We calculate minimum optical phonon frequency, Debye temperature and Grüneisen parameter for 7 crystals that contain iodine with PBEsol, using VASP, and list them below. Mean atomic masses come from the chemical formulas, not from the calculations.

| crystal | min. optical phonon at Γ (cm⁻¹) | elastic Debye temperature (K) | mean atomic mass (u) | Grüneisen parameter at 300 K |
|---|---|---|---|---|
| LiIO3 (P6_3) | 111.6 | 341.7 | 36.4 | 1.30 |
| K3IO (Pm-3m) | 67.5 | 235.0 | 52.0 | 1.43 |
| NaIO4 (I4_1/a) | 86.4 | 268.9 | 35.6 | 1.44 |
| LaI3 (P6_3/m) | 53.7 | 149.3 | 129.9 | 1.46 |
| K2IBr (P4/mmm) | 33.6 | 147.8 | 71.2 | 1.74 |
| Rb2IBr (P4/mmm) | 25.9 | 121.7 | 94.4 | 1.74 |
| SrI2 (fluorite) | 83.2 | 128.7 | 113.8 | 2.05 |

Across the table, Grüneisen parameters and Debye temperatures mostly move in opposite directions. Compare NaIO4 with K3IO: the Grüneisen parameter of NaIO4 is larger at 1.44 (against 1.43), but its Debye temperature of 268.9 K is higher than the 235.0 K of K3IO. The highest Debye temperature belongs to LiIO3 (341.7 K), the lowest to Rb2IBr (121.7 K).